For 9 crystals of the WC type we calculated the Fermi velocity and lattice parameter a with MS2 in VASP 6.6.1. The values are set out in the following table.

| crystal | mean Fermi velocity (×10⁵ m/s) | a (Å) |
|---|---|---|
| CrN | 3.4 | 2.6594 |
| TaCo | 3.3 | 2.8038 |
| NbCo | 3.4 | 2.8097 |
| WN | 7.4 | 2.8329 |
| TiCo | 2.2 | 2.8440 |
| MoN | 6.4 | 2.8560 |
| MoC | 5.6 | 2.9051 |
| MgHf | 3.8 | 3.0013 |
| LuHf | 3.0 | 3.2900 |

The lattice parameter a ranges from 2.6594 Å for CrN to 3.2900 Å for LuHf. Comparing lattice parameter a with Fermi velocity across the table shows no obvious pattern.

TiCo and MoN have nearly the same lattice parameter a (2.8440 Å and 2.8560 Å) but clearly different Fermi velocities (2.2 ×10⁵ m/s and 6.4 ×10⁵ m/s). In the series CrN 2.6594 Å, MoN 2.8560 Å, WN 2.8329 Å, one element is replaced by the next one down its group, but the lattice parameter a neither rises nor falls throughout. Splitting the table, the 3 crystals that contain nitrogen give a mean lattice parameter a of 2.7828 Å and the others 2.9423 Å.